# Crystals of space group Im-3m: computed maximum atomic spin moment and density

For 9 crystals of space group Im-3m, the maximum atomic spin moment and density were calculated with r2SCAN using VASP 6.6.1. The values are given below.

```
crystal	max. spin moment of an atom (μB)	density (g/cm³)
Ga4CoIr3	1.23	14.04
K4MgNi3F12	1.79	3.80
La4Al3FeO12	0.89	6.75
Fe7Co	2.73	8.08
Ga4Co3Ir	0.67	10.89
MnGa4Ir3	3.35	13.56
MnGa4	1.18	6.49
K4Mg3NiF12	1.77	3.40
Fe7Ru	2.83	8.39
```

In terms of maximum atomic spin moment, MnGa4Ir3 comes out on top with 3.35 μB, and Ga4Co3Ir at the bottom with 0.67 μB. No consistent tendency linking maximum atomic spin moment to density can be made out from these data.